**Calculated defect formation energy, outward shift of the neighbours and maximum shift of a host atom for point defects in crystals that contain oxygen**

With SevenNet-0 in SevenNet 0.13.0, we calculate the defect formation energy, outward shift of the neighbours and maximum shift of a host atom of 9 point defects in crystals that contain oxygen and list them below.

<table>
<tr><th>crystal</th><th>crystal structure</th><th>defect</th><th>defect formation energy (eV)</th><th>mean outward shift of neighbours (Å)</th><th>max. shift of a host atom (Å)</th></tr>
<tr><td>TiGeO4</td><td>Cmmm</td><td>Ge-on-Ti antisite, cell of 24 atoms</td><td>4.5</td><td>-0.034</td><td>0.05</td></tr>
<tr><td>Mg2ZnO3</td><td>P-3m1</td><td>Mg vacancy (site 1 of 3), cell of 47 atoms</td><td>6.7</td><td>0.123</td><td>0.12</td></tr>
<tr><td>InGaZnO4</td><td>Imma</td><td>In-on-Ga antisite, cell of 28 atoms</td><td>0.9</td><td>0.125</td><td>0.16</td></tr>
<tr><td>IrBiO4</td><td>C2/c</td><td>O vacancy (2-fold site), cell of 35 atoms</td><td>1.8</td><td>0.151</td><td>0.17</td></tr>
<tr><td>TiO</td><td>C2/m</td><td>O vacancy (site 1 of 3), cell of 29 atoms</td><td>5.8</td><td>0.150</td><td>0.21</td></tr>
<tr><td>AlInO3</td><td>C2/m</td><td>Al-on-In antisite, cell of 30 atoms</td><td>-3.0</td><td>-0.183</td><td>0.25</td></tr>
<tr><td>ZnSnO3</td><td>R32</td><td>O vacancy (site 2 of 2), cell of 39 atoms</td><td>3.6</td><td>0.045</td><td>0.27</td></tr>
<tr><td>Mg2SiGeO6</td><td>Cm</td><td>O vacancy (next to 1 Ge and 2 Mg), cell of 29 atoms</td><td>4.0</td><td>0.004</td><td>0.32</td></tr>
<tr><td>Li2SiO3</td><td>Cmc2_1</td><td>Li-on-Si antisite, cell of 48 atoms</td><td>7.7</td><td>-0.020</td><td>0.84</td></tr>
</table>

The defect formation energy is highest for the Li-on-Si antisite in Li2SiO3 and lowest for the Al-on-In antisite in AlInO3: 7.7 eV against -3.0 eV. Across the table, the maximum shift of a host atom and the defect formation energy vary without a clear pattern between them.